Crystals that contain magnesium: shear modulus and elastic constant C12

This data set lists the shear modulus and elastic constant C12 of 12 crystals that contain magnesium, all calculated with MACE-MPA-0 in MACE.

```
crystal	structure	shear modulus (GPa)	C12 (GPa)
Ba2Li2Mg2O5	P-3m1	32	81
Mg2CdSnSe4	P4/mmm	26	44
MgHgS2	P3m1	15	45
Mg3H2Cl4	I4/mmm	15	20
BaMgAsCl	P4/nmm	6	36
MgRh2O4	spinel	35	140
MgZn2S3	P3m1	26	47
Mg2TeSe	R3m	15	32
Y2Mg3P4	P-43m	15	44
Mg3ZnO4	Pm-3m	100	106
Sr2MgOsO6	Fm-3m	69	76
MgSnN2	R3m	57	92
```

Of all crystals in the table, MgRh2O4 has the highest elastic constant C12 (140 GPa) and Mg3H2Cl4 the lowest (20 GPa). As a general tendency, the elastic constant C12 is higher where the shear modulus is higher. Not every pair follows the trend. Mg3H2Cl4, whose shear modulus is higher than that of BaMgAsCl (15 GPa versus 6 GPa), has an elastic constant C12 of 20 GPa, which is lower than the 36 GPa found for BaMgAsCl. Another case is Sr2MgOsO6, whose shear modulus of 69 GPa is higher than the 35 GPa of MgRh2O4, while its elastic constant C12, 76 GPa, is lower than the 140 GPa of MgRh2O4. The mean elastic constant C12 is 101 GPa for the 4 crystals that contain oxygen and 45 GPa for all the others.